**Data brief: effective electron mass and minimum direct gap of crystals that contain scandium**

The effective electron mass and minimum direct gap of 9 crystals that contain scandium were computed at the PBEsol level with FLEUR MaX-R8.1. The table below gives the results. The calculations used structures relaxed beforehand with PBE.

| crystal | structure | electron mass (mₑ) | minimum direct gap (eV) |
|---|---|---|---|
| YSc2InN4 | P2/m | 0.28 | 0.741 |
| ScInN2 | P-3m1 | 0.36 | 1.092 |
| Sc4InN5 | Immm | 0.30 | 0.755 |
| Sc2CdO4 | spinel | 0.35 | 2.651 |
| ScGaN2 | P3m1 | 0.20 | 2.132 |
| ScInO3 | P6_3/mmc | 0.28 | 2.114 |
| Sc2O3 | P-3m1 | 0.92 | 3.824 |
| Sc3InN4 | R-3m | 0.42 | 1.603 |
| ScInCu2O4 | P-3m1 | 0.47 | 0.879 |

The effective electron mass and the minimum direct gap showed no evident connection across these crystals. For the 4 entries that contain oxygen, the mean effective electron mass came to 0.51 mₑ. For the others it came to 0.31 mₑ. The effective electron mass was largest for Sc2O3, with 0.92 mₑ, and smallest for ScGaN2, with 0.20 mₑ.